### Results for crystals that contain tellurium: band gaps

For 6 crystals that contain tellurium, the table gives the band gaps as calculated with MGGAC in VASP. The structures entering these calculations are those obtained earlier by relaxation with r2SCAN+rVV10. Mean atomic masses are given by the formula of each crystal and are not calculated results.

```
crystal	band gap (eV)	mean atomic mass (u)
Cd2TeSe (P4/nmm)	0.00	107.8
Te2C (Pa-3)	1.53	89.1
Ge2TeSe (Pmn2_1)	0.82	88.0
SnTe (Pnma)	0.56	123.2
Sn2TeSe (Pmn2_1)	0.80	111.0
Pb2TeSe (Pmn2_1)	0.93	155.2
```

In this table, the band gap and the mean atomic mass are not related in any clear way. For Ge2TeSe 0.82 eV, Sn2TeSe 0.80 eV, Pb2TeSe 0.93 eV, the band gap does not move steadily up or down as the changing element descends the group. With 1.53 eV, Te2C has the largest band gap of all, while the band gap of Cd2TeSe, 0.00 eV, is the smallest in the table.